# Crystals with the rock-salt structure that contain sulfur: band gap and density

Listed below are the band gap and density of 8 crystals with the rock-salt structure that contain sulfur. All values were obtained from vdW-DF-cx calculations in SIESTA.

| crystal | band gap (eV) | density (g/cm³) |
|---|---|---|
| LaS | 0.0 | 5.674 |
| MgS | 2.8 | 2.596 |
| LuS | 0.0 | 9.052 |
| CaS | 2.3 | 2.634 |
| AlS | 0.0 | 2.820 |
| BaS | 2.2 | 4.348 |
| SrS | 2.4 | 3.660 |
| PbS | 0.4 | 7.497 |

With some exceptions, the crystals with a higher density are those with a smaller band gap. Although the density of BaS (4.348 g/cm³) is higher than that of AlS (2.820 g/cm³), the band gap of BaS (2.2 eV) is larger than that of AlS (0.0 eV).